Below are the density of states near the Fermi level, degree of spin polarisation near the Fermi level and net spin moment per atom of 6 crystals of space group Pmm2. These were computed, not measured. We used revPBE as run in SIESTA 5.4.2. The crystal structures had been relaxed with PBEsol before these calculations. We did not calculate the mean atomic mass. We read it off the chemical formula.

| crystal | mean atomic mass (u) | DOS within 0.2 eV of the Fermi level (states/eV per atom) | degree of spin polarisation (%) | net moment per atom (μB) |
|---|---|---|---|---|
| In2Co3Pd3Sn2 | 96 | 0.87 | 36.91 | 0.283 |
| In2Co3Pd3Bi2 | 114 | 0.75 | 27.84 | 0.273 |
| CaTiAsBr | 61 | 0.67 | 82.40 | 0.482 |
| In2Co3Pd3Sb2 | 97 | 0.74 | 31.54 | 0.261 |
| CaTiAsCl | 50 | 0.52 | 86.43 | 0.493 |
| CaTiAsI | 72 | 0.43 | 99.43 | 0.500 |

The net spin moment per atom was largest for CaTiAsI (0.500 μB) and smallest for In2Co3Pd3Sb2 (0.261 μB). A larger net spin moment per atom generally went with a higher degree of spin polarisation near the Fermi level. This was a tendency, not a strict rule.

An exception appeared with In2Co3Pd3Bi2. Its net spin moment per atom of 0.273 μB exceeded the 0.261 μB of In2Co3Pd3Sb2. Its degree of spin polarisation near the Fermi level of 27.84 % was nonetheless lower than that of In2Co3Pd3Sb2, which was 31.54 %. Consider CaTiAsCl 0.493 μB, CaTiAsBr 0.482 μB, CaTiAsI 0.500 μB. Only one element changed, moving down a group. The net spin moment per atom rose at some steps and fell at others.